Computed minimum direct gaps for crystals of space group Pmc2_1

The table lists the minimum direct gaps of 13 crystals of space group Pmc2_1, calculated with HSE06@PBE in GPAW. Before these calculations, the structures were relaxed with PBEsol. The column of mean atomic mass is derived from the formula rather than calculated.

| crystal | minimum direct gap (eV) | mean atomic mass (u) |
|---|---|---|
| LiHS | 4.553 | 13.34 |
| AlBN2 | 6.095 | 16.45 |
| MgZnO2 | 3.869 | 30.42 |
| GaAlN2 | 4.360 | 31.18 |
| AlGaPN | 1.104 | 35.42 |
| NbGaO4 | 4.364 | 37.77 |
| GaAlP2 | 2.345 | 39.66 |
| ZnCdGeO4 | 2.640 | 44.92 |
| YGaN2 | 2.341 | 46.66 |
| AlInP2 | 2.431 | 50.94 |
| GaAlAs2 | 1.770 | 61.64 |
| GaAlSb2 | 1.048 | 85.06 |
| GePbSeS | 1.353 | 97.72 |

A higher mean atomic mass mostly goes with a smaller minimum direct gap. The tendency does not hold for AlInP2 and AlGaPN: the mean atomic mass of AlInP2 is higher (50.94 u against 35.42 u), but its minimum direct gap, 2.431 eV, is larger than that of AlGaPN, 1.104 eV.